Calculated gap between filled and empty levels and outward shift of the neighbours of point defects in crystals that contain sulfur

Calculations with PBEsol in GPAW gave the gap between filled and empty levels and outward shift of the neighbours of the 17 point defects in crystals that contain sulfur in this table.

| crystal | crystal structure | defect | gap between filled and empty levels (eV) | mean outward shift of neighbours (Å) |
|---|---|---|---|---|
| Zn2CdHgS4 | P3m1 | Cd-on-Hg antisite, cell of 32 atoms | 0.8 | -0.02 |
| Ga4TeSeS2 | – | Ga vacancy (next to 1 Ga, 2 S and 1 Te), sheet, cell of 31 atoms | 0.0 | -0.31 |
| FeS2 | Pnnm | Fe vacancy, cell of 23 atoms | 0.0 | 0.04 |
| ZrSnS4 | Pc | S-on-Sn antisite, cell of 24 atoms | 0.5 | -0.01 |
| GeSnSeS | R3m | Sn-on-S antisite, cell of 28 atoms | 0.0 | 0.06 |
| ZrSnSe2S2 | Cc | Se vacancy (next to 2 Sn and 1 Zr), cell of 23 atoms | 0.0 | 0.15 |
| Zn6Te3SeS2 | P3m1 | Te vacancy (site 3 of 3), cell of 35 atoms | 0.2 | -0.41 |
| Cu2ZnSnS4 | I-4 | Sn vacancy, cell of 31 atoms | 0.0 | -0.11 |
| Zn2Cd4Se5S | P3m1 | Se vacancy (site 3 of 5), cell of 35 atoms | 0.9 | -0.38 |
| FePS3 | – | Fe vacancy, sheet, cell of 29 atoms | 0.0 | 0.15 |
| HfSiS | P4/nmm | S vacancy, −1% biaxial strain in the (001) plane, cell of 23 atoms | 0.0 | -0.02 |
| Li2S | antifluorite | Li vacancy, cell of 47 atoms | 0.0 | 0.12 |
| SeS | C2 | Se-on-S antisite (site 2 of 2), cell of 24 atoms | 0.9 | 0.04 |
| GeSb2Te3S | – | Sb vacancy (site 2 of 2), sheet, cell of 27 atoms | 0.0 | -0.06 |
| SrLa2Se2S2 | Cc | Sr vacancy, cell of 27 atoms | 1.0 | 0.14 |
| BiSbS3 | C2 | Sb-on-Bi antisite, cell of 30 atoms | 0.9 | -0.02 |
| Ga2SeS | – | S-on-Ga antisite (next to 1 Ga and 3 Se), sheet, cell of 36 atoms | 0.0 | 0.16 |

Across this table, outward shift of the neighbours and gap between filled and empty levels vary without a clear connection.